This table collects calculated density of states near the Fermi level and lattice parameter a for 14 crystals of space group I-4m2 that contain cobalt. The calculations were carried out in VASP with PBEsol. The mean atomic mass in the table is not a calculated result, as it follows directly from the chemical formula.

| crystal | DOS within 0.2 eV of the Fermi level (states/eV per atom) | a (Å) | mean atomic mass (u) |
|---|---|---|---|
| VCoB2 | 0.50 | 2.956 | 32.87 |
| Mg2Co3O5 | 0.64 | 3.197 | 30.54 |
| CoNi2Cu | 1.08 | 3.463 | 59.97 |
| MnCoB2 | 0.63 | 2.918 | 33.87 |
| CaCoNiGe2 | 0.65 | 3.963 | 60.59 |
| CaCoNiSn2 | 0.68 | 4.249 | 79.02 |
| CaCoNiSi2 | 0.73 | 3.878 | 42.77 |
| CoNi2Si3Ge3 | 0.24 | 3.891 | 53.16 |
| FeCoB2 | 0.56 | 2.909 | 34.10 |
| CaCoNiAs2 | 0.77 | 3.987 | 61.51 |
| Fe2CoNi | 0.89 | 3.466 | 57.33 |
| LaCoPdSi2 | 0.60 | 4.110 | 72.09 |
| NbAl2Co | 0.77 | 3.806 | 51.45 |
| CoNi2Pt3Si3 | 0.74 | 3.935 | 93.98 |

Of the crystals in the table, CaCoNiSn2 has the largest lattice parameter a (4.249 Å) and FeCoB2 has the smallest lattice parameter a (2.909 Å). The data suggest that the mean atomic mass tends to increase with the lattice parameter a, even if not every crystal follows this. Mg2Co3O5 and FeCoB2 are a case where the tendency fails, since Mg2Co3O5 has the larger lattice parameter a (3.197 Å compared with 2.909 Å) but a mean atomic mass that is lower (30.54 u compared with 34.10 u). With nearly equal lattice parameter a, 3.963 Å for CaCoNiGe2 and 3.935 Å for CoNi2Pt3Si3, the two crystals still have a clearly different mean atomic mass, 60.59 u and 93.98 u.